**Band gap and ionisation energy of films that contain chlorine**

Tabulated are calculated band gap and ionisation energy (SCAN, VASP) for 8 films that contain chlorine. Structures were relaxed beforehand with PBE.

```
crystal          crystal structure    film  band gap (eV)  ionisation energy (eV)
Cs6IClO2(11-20)              P-6m2  12.2 Å           1.42                    2.13
Cd2P3Cl(001)                  C2/c  11.3 Å           0.23                    5.34
CsCl(110)                rock salt  22.5 Å           4.85                    5.76
RbNaICl(110)                  P4mm  12.9 Å           4.47                    6.01
KCl(110)                 rock salt  13.5 Å           5.06                    6.12
CsNaCl2(11-20)                R-3m   4.4 Å           5.30                    6.23
Rb2TiCl6(111)                Fm-3m   5.9 Å           2.61                    7.14
BaBrCl(100)                 P4/nmm   4.9 Å           5.83                    7.74
```

Crystals with a higher ionisation energy mostly have a larger band gap as well. One departure: Rb2TiCl6(111) exceeds CsCl(110) in ionisation energy (7.14 eV against 5.76 eV), while its band gap of 2.61 eV is smaller than the 4.85 eV of CsCl(110).